Crystals of two elements: density, orbital moment of the most magnetic element, mean nearest-neighbour distance and net spin moment per atom

So what's in the table: 7 crystals of two elements, with density, orbital moment of the most magnetic element, mean nearest-neighbour distance and net spin moment per atom for each, worked out using PBEsol in VASP 6.6.1.

\begin{tabular}{lrrrrr}
\hline
crystal & structure & density (g/cm³) & orbital moment of the most magnetic element (μB) & mean nearest-neighbour distance (Å) & net moment per atom (μB) \\
\hline
Mn3Al & Cu3Au type & 6.9 & 0.009 & 2.54 & 1.132 \\
Co3Pd2 & P-3m1 & 10.6 & 0.089 & 2.48 & 1.074 \\
MnS & wurtzite & 3.4 & 0.004 & 2.40 & 2.445 \\
MnPt5 & Cmmm & 19.4 & 0.039 & 2.71 & 0.753 \\
MnIr & P4/mmm & 16.2 & 0.060 & 2.60 & 0.000 \\
Mn3Al & P6\_3/mmc & 7.0 & -0.003 & 2.45 & 0.777 \\
CoNi & P4/nmm & 9.4 & 0.070 & 2.44 & 1.102 \\
\hline
\end{tabular}

Density and net spin moment per atom mostly pull in opposite directions in this table. It doesn't hold for Co3Pd2 compared with Mn3Al (P6_3/mmc). Its density is higher (10.6 g/cm³ against 7.0 g/cm³), yet its net spin moment per atom, at 1.074 μB, is larger than that of Mn3Al (P6_3/mmc), at 0.777 μB. Of all the crystals listed, MnS comes out with the largest net spin moment per atom, 2.445 μB, while MnIr has the smallest, 0.000 μB.